Crystals of space group I4_1/amd that contain germanium and their band gap and mean nearest-neighbour distance

Calculations with VASP at the r2SCAN level furnish the band gap and mean nearest-neighbour distance of the 8 crystals of space group I4_1/amd that contain germanium collected in the following table.

| crystal | band gap (eV) | mean nearest-neighbour distance (Å) |
|---|---|---|
| SiGe2 | 0.716 | 2.41 |
| GeO2 | 3.063 | 1.88 |
| ThGeO4 | 4.635 | 1.86 |
| Ge | 0.000 | 2.65 |
| Ge2Sn | 0.000 | 2.55 |
| ThGe2 | 0.000 | 2.73 |
| Si2Ge | 0.660 | 2.37 |
| HfGeO4 | 4.962 | 1.80 |

Of the crystals in the table, ThGe2 has the largest mean nearest-neighbour distance, at 2.73 Å, and HfGeO4 the smallest, at 1.80 Å. There is a general tendency for the mean nearest-neighbour distance to be smaller in those crystals whose band gap is larger. Compare SiGe2 with Si2Ge. With 0.716 eV against 0.660 eV, SiGe2 has a larger band gap, yet its mean nearest-neighbour distance of 2.41 Å is larger than the 2.37 Å of Si2Ge.